**A table of calculated net spin moment per atom, degree of spin polarisation near the Fermi level and density of states near the Fermi level for crystals of space group P-31m**

For 6 crystals of space group P-31m, the net spin moment per atom, degree of spin polarisation near the Fermi level and density of states near the Fermi level were computed at the HSE06 level with the unnamed code. The values are given in the table.

```
crystal  net moment per atom (μB)  degree of spin polarisation (%)  DOS within 0.2 eV of the Fermi level (states/eV per atom)
CaIr2O6                     0.444                            100.0                                                      0.301
CaCo2O6                     0.444                            100.0                                                      0.135
CaRh2O6                     0.444                            100.0                                                      0.335
Mn2Ir7                      0.764                             44.7                                                      0.501
Fe2Ir7                      0.913                              1.5                                                      0.487
Mn2N                        3.004                             66.7                                                      0.094
```

The data showed a general tendency for the net spin moment per atom to be smaller where the degree of spin polarisation near the Fermi level was higher. The tendency did not hold for Mn2N compared with Mn2Ir7: with a higher degree of spin polarisation near the Fermi level (66.7 % against 44.7 %), Mn2N had a larger net spin moment per atom, 3.004 μB against 0.764 μB.